# Density, Poisson's ratio and volume per atom of crystals that contain titanium

The table lists the density, Poisson's ratio and volume per atom of 11 crystals that contain titanium, calculated with PET-MAD-S 1.6+D3(BJ) in UPET.

| crystal | structure | density (g/cm³) | Poisson's ratio | volume per atom (Å³) |
|---|---|---|---|---|
| Hf2TiSnS8 | Cm | 5.0 | 0.2382 | 21.77 |
| TiCdCl6 | C2 | 3.1 | 0.2788 | 25.03 |
| TiS3 | P2_1/m | 3.2 | 0.2445 | 18.40 |
| Ti2SnPbO6 | I4mm | 6.7 | 0.2479 | 12.91 |
| TiPbCl6 | R3 | 3.5 | 0.3354 | 27.58 |
| TiSnS4 | I-4 | 3.2 | 0.2395 | 25.66 |
| TiSnO3 | P4mm | 5.5 | 0.2458 | 13.06 |
| Ti2Br3Cl5 | P1 | 3.2 | 0.2608 | 26.78 |
| HfTi2Si3C6 | Cm | 5.0 | 0.3024 | 12.00 |
| TiSe5 | Cmcm | 5.1 | 0.2860 | 24.19 |
| Ti2PdPtSiGe | Pmm2 | 8.2 | 0.3186 | 16.78 |

No consistent trend connects the density with the Poisson's ratio in this table.